Change in volume per atom, distance to the site's neighbours and substitution energy of point defects in crystals that contain sulfur

We ran SevenNet-l3i5 calculations in SevenNet for 11 point defects in crystals that contain sulfur. The table shows the resulting change in volume per atom, distance to the site's neighbours and substitution energy.

```
crystal      crystal structure                                                            defect  change in volume (%)  mean distance to neighbours (Å)  substitution energy (eV)
Sr2SnS4                   Ama2                                        Ga-doped, cell of 28 atoms                 -1.46                           2.3227                    -0.072
Ga2TeS2                 I4_1md                                        Se-doped, cell of 30 atoms                 -0.94                           2.4016                    -0.339
Zn3CdTeS3                 P3m1                                        Cl-doped, cell of 32 atoms                 -0.47                           2.7658                    -0.943
CoSbS                    P2_13                                         P-doped, cell of 48 atoms                 -0.27                           2.3356                     0.072
Mg3Pb4Se4S3                R3m                                        Cl-doped, cell of 42 atoms                  0.00                           3.0280                    -0.916
PtS                   P4_2/mmc  P-doped, −1% biaxial strain in the (001) plane, cell of 32 atoms                  0.23                           2.2859                    -0.006
GaCuS2                   I-42d                                        Ge-doped, cell of 32 atoms                  0.28                           2.3486                     1.359
Zn6SeS5                   P3m1                                        Cd-doped, cell of 36 atoms                  1.47                           2.5352                     0.417
TiSn3SeS7                   Cm                                        Bi-doped, cell of 24 atoms                  2.10                           2.7553                     0.785
Co2NiS4                 spinel                                        Pt-doped, cell of 28 atoms                  2.23                           2.3001                     0.195
Ag2GeS3                 Cmc2_1                                        Bi-doped, cell of 36 atoms                  2.46                           2.6598                     0.756
```

Cl-doped Mg3Pb4Se4S3 has the largest distance to the site's neighbours here (3.0280 Å). P-doped PtS has the smallest (2.2859 Å). The substitution energy does not follow the distance to the site's neighbours in any obvious way. The distance to the site's neighbours of P-doped CoSbS (2.3356 Å) is close to that of Ge-doped GaCuS2 (2.3486 Å). The substitution energy, however, is 0.072 eV for P-doped CoSbS and 1.359 eV for Ge-doped GaCuS2.

No charged defects are considered. Each energy is for atoms exchanged with the pure elements.